### Table: outward shift of the neighbours and maximum shift of a host atom, point defects in crystals that contain tin

Calculated outward shift of the neighbours and maximum shift of a host atom for 12 point defects in crystals that contain tin (GFN1-xTB, tblite).

\begin{tabular}{lrrrr}
\hline
crystal & crystal structure & defect & mean outward shift of neighbours (Å) & max. shift of a host atom (Å) \\
\hline
Si3Ge5Sn2 & Cm & Ge-on-Si antisite (site 2 of 3), cell of 30 atoms & 0.033 & 0.047 \\
Ge3Sn & P6\_3mc & Sn-on-Ge antisite (next to 1 Ge and 3 Sn), cell of 32 atoms & 0.153 & 0.166 \\
Si5Ge4Sn & Imm2 & Si-on-Sn antisite, cell of 50 atoms & -0.191 & 0.193 \\
Si3Sn & P-4m2 & Si-on-Sn antisite, +1.6\% biaxial strain in the (001) plane, cell of 32 atoms & -0.201 & 0.201 \\
Si4Ge5Sn & Imm2 & Sn-on-Si antisite (site 1 of 4), cell of 30 atoms & 0.179 & 0.210 \\
SiGe2Sn & P-4m2 & Si vacancy, cell of 31 atoms & -0.225 & 0.261 \\
Si3Ge3Sn2 & Pm & Sn-on-Si antisite (next to 1 Ge and 3 Sn), cell of 32 atoms & 0.202 & 0.290 \\
SiGe3Sn4 & Pm & Sn vacancy (site 1 of 4), cell of 31 atoms & -0.325 & 0.383 \\
Si2GeSn & P-4m2 & Sn-on-Si antisite, +2.4\% biaxial strain in the (001) plane, cell of 32 atoms & 0.209 & 0.534 \\
Si6GeSn & Pm & Si vacancy (site 2 of 6), cell of 31 atoms & 0.248 & 0.898 \\
Si5Sn3 & Cmm2 & Si vacancy (site 3 of 3), cell of 31 atoms & -0.357 & 0.940 \\
SiGeSn & P3m1 & Si vacancy (next to 3 Si and 1 Sn), cell of 23 atoms & -0.471 & 2.065 \\
\hline
\end{tabular}

No clear trend links the maximum shift of a host atom to the outward shift of the neighbours here. The Si vacancy in SiGeSn has the largest maximum shift of a host atom, at 2.065 Å. The Ge-on-Si antisite in Si3Ge5Sn2 has the smallest, at 0.047 Å.